Table: mean nearest-neighbour distance, maximum zone-centre phonon frequency without LO shift, minimum optical phonon frequency and density, crystals that contain oxygen

The table lists mean nearest-neighbour distance, maximum zone-centre phonon frequency without LO shift, minimum optical phonon frequency and density for 7 crystals that contain oxygen, all calculated with SevenNet-l3i5 in SevenNet.

```
crystal,mean nearest-neighbour distance (Å),"max. phonon at Γ, no LO shift (cm⁻¹)",min. optical phonon at Γ (cm⁻¹),density (g/cm³)
La5YO9 (P3m1),2.4060,554,44.5,6.351
CaHfSO2 (P4/mmm),2.3179,487,-200.3,5.454
MnSnO3 (R-3),2.0905,575,118.7,5.855
CsLuTi2O6 (Amm2),1.9963,702,-42.0,6.188
Li3La2YO6 (C2/m),1.9571,842,84.7,3.884
TiSiSn2O8 (I-4m2),1.7944,913,75.6,5.220
CrMoO6 (P4mm),1.7321,1080,-235.2,3.290
```

Most crystals with a larger mean nearest-neighbour distance have a lower maximum zone-centre phonon frequency without LO shift, but the trend is not strict. Against the trend, La5YO9 has a maximum zone-centre phonon frequency without LO shift of 554 cm⁻¹, higher than the 487 cm⁻¹ of CaHfSO2, even though its mean nearest-neighbour distance of 2.4060 Å is larger than the 2.3179 Å of CaHfSO2. Range of mean nearest-neighbour distance: from 1.7321 Å for CrMoO6 up to 2.4060 Å for La5YO9. Frequencies listed as negative are imaginary. Where they occur, the structure is not stable in this form.